The transverse speed of sound, Young's modulus and Poisson's ratio in this table rest on calculations with PET-OMat-S in UPET and cover 15 crystals that contain silicon. The calculations leave open whether all of these crystals can be made, and some of them exist only on paper.

| crystal | transverse speed of sound (km/s) | Young's modulus (GPa) | Poisson's ratio |
|---|---|---|---|
| SiC2 (P3m1) | 7.88 | 469.4 | 0.180 |
| VMoSiGe3 (Cm) | 3.97 | 279.3 | 0.193 |
| W2Mo2Si7Ge (P4mm) | 4.32 | 369.0 | 0.195 |
| WSiGe (Cm) | 3.56 | 328.8 | 0.206 |
| TiNbVSi6 (P2) | 4.95 | 282.1 | 0.206 |
| SiGeSn2 (P-4m2) | 2.53 | 76.4 | 0.233 |
| ZrTi3Si2Ge2 (Pm) | 3.62 | 184.0 | 0.270 |
| Mo10Si3Ge3 (Fmm2) | 3.46 | 272.0 | 0.291 |
| Si2GeC (P-4m2) | 3.69 | 135.0 | 0.302 |
| CrCo2Si (Heusler) | 3.33 | 217.2 | 0.333 |
| NiWSi4 (C2/m) | 2.96 | 159.7 | 0.336 |
| Pt6SiGe3 (C2/m) | 1.93 | 147.3 | 0.357 |
| Mo6Si2Ge (P-62m) | 2.73 | 177.0 | 0.370 |
| Fe6SiSn2 (P-62m) | 1.89 | 77.7 | 0.383 |
| Mo3SiC4 (P-43m) | 2.69 | 124.5 | 0.405 |

Of all entries, SiC2 has the highest Young's modulus (469.4 GPa) and SiGeSn2 the lowest Young's modulus (76.4 GPa). The table shows a tendency for the Young's modulus to be higher when the transverse speed of sound is higher.

One exception involves Si2GeC and CrCo2Si. The transverse speed of sound of Si2GeC (3.69 km/s) exceeds that of CrCo2Si (3.33 km/s), while its Young's modulus (135.0 GPa) is lower than that of CrCo2Si (217.2 GPa). Likewise, VMoSiGe3 has a higher transverse speed of sound than WSiGe (3.97 km/s against 3.56 km/s) and still a lower Young's modulus (279.3 GPa against 328.8 GPa).